### Electron affinity, surface energy relative to the bulk and H2 and ionisation energy, films that contain tin

The table lists electron affinity, surface energy relative to the bulk and H2 and ionisation energy for 8 films that contain tin. All values are calculated with PBEsol in GPAW.

| crystal | crystal structure | film | electron affinity (eV) | surface energy against bulk and H2 (J/m²) | ionisation energy (eV) |
|---|---|---|---|---|---|
| SiSn(001) | Pmma | 6.0 Å, H-capped | 4.002 | 0.809 | 5.031 |
| Si3Sn(11-20) | P3m1 | 8.0 Å, H-capped | 3.245 | 0.133 | 4.754 |
| SiGe3Sn2(010) | Cm | 6.3 Å, H-capped | 3.432 | 0.354 | 4.676 |
| SnC(10-10) | P6_3mc | 6.2 Å, H-capped | 2.497 | −0.172 | 4.612 |
| Si2Sn(100) | Imma | 6.1 Å, H-capped | 3.731 | 0.177 | 4.609 |
| GeSn(11-20) | R-3m | 8.6 Å, H-capped | 3.991 | 0.288 | 4.480 |
| SiGe4Sn(010) | Imm2 | 8.2 Å, H-capped | 3.571 | 0.345 | 4.346 |
| Ge5Sn(010) | Imm2 | 18.5 Å, H-capped | 4.031 | 0.390 | 4.133 |

The largest electron affinity belongs to Ge5Sn(010) at 4.031 eV, the smallest electron affinity to SnC(10-10) at 2.497 eV. On the whole, the higher the surface energy relative to the bulk and H2, the larger the electron affinity. Against the trend, SiGe3Sn2(010) has a higher surface energy relative to the bulk and H2 than Si2Sn(100), 0.354 J/m² against 0.177 J/m², while its electron affinity of 3.432 eV is smaller than the 3.731 eV of Si2Sn(100).